## Calculated effective electron mass, bulk modulus and elastic constant C33 for crystals of three elements

This table covers 12 crystals of three elements. Its columns give the effective electron mass, bulk modulus and elastic constant C33. The numbers come from LDA calculations run in CP2K 2026.2.

| crystal | structure | electron mass (mₑ) | bulk modulus (GPa) | C33 (GPa) |
|---|---|---|---|---|
| KTlBr2 | P-3m1 | 0.34 | 22.0 | 36.6 |
| Ga2PBr | R3m | 0.36 | 30.4 | 36.0 |
| SiSnS4 | P-4m2 | 0.45 | 37.9 | 34.5 |
| SnSeS | P3m1 | 0.28 | 39.9 | 32.9 |
| As2Te2S | R-3m | 0.09 | 42.0 | 43.0 |
| Sc2Ge2Se5 | P-3m1 | 0.23 | 45.5 | 62.7 |
| MoAsBr | R3m | 0.43 | 60.8 | 70.7 |
| Al2SbAs | P3m1 | 0.11 | 63.5 | 134.7 |
| Al7AsP6 | R3m | 0.31 | 86.5 | 170.3 |
| InAlN2 | P3m1 | 0.16 | 167.5 | 351.7 |
| ScAlO3 | R3c | 3.09 | 195.5 | 254.2 |
| ScInN2 | R-3m | 0.69 | 209.8 | 376.6 |

The effective electron mass does not rise or fall in any clear way with the bulk modulus. For these crystals, the two seem unrelated. Let us compare averages. The 3 crystals that contain scandium have a mean effective electron mass of 1.34 mₑ. The rest have a mean effective electron mass of 0.28 mₑ.